11 crystals of two elements are listed below with their Fermi velocity, elastic constant C11 and elastic constant C12. All values were calculated with HSE06 in the unnamed plane-wave code.

```
crystal   structure  mean Fermi velocity (×10⁵ m/s)  C11 (GPa)  C12 (GPa)
In2Rh        P4/mmm                            9.07        193         38
PtPb2      fluorite                           10.70        120         59
PtPb      NiAs type                           11.18        142         99
Cr2Al        I4/mmm                            5.01        419        110
AuSi      NiAs type                           10.56        142        112
NiSi2      fluorite                            7.67        196        142
TiNi3    Cu3Au type                            2.93        308        164
VMo       CsCl type                            7.98        416        169
VRh3     Cu3Au type                            6.51        476        205
NbPt2        I4/mmm                            6.00        323        272
V3Mo         P4/mmm                            4.82        158        278
```

For PtPb the Fermi velocity is 11.18 ×10⁵ m/s, the highest Fermi velocity listed. For TiNi3 it is 2.93 ×10⁵ m/s, the lowest Fermi velocity listed. A higher Fermi velocity mostly goes with a lower elastic constant C12 in this table. One case against the trend: for VMo the Fermi velocity is 7.98 ×10⁵ m/s and the elastic constant C12 is 169 GPa, for Cr2Al the Fermi velocity is 5.01 ×10⁵ m/s and the elastic constant C12 is 110 GPa. The higher Fermi velocity here comes with the higher elastic constant C12. Mean Fermi velocity: 9.29 ×10⁵ m/s for the 3 crystals that contain platinum, 6.82 ×10⁵ m/s for the rest.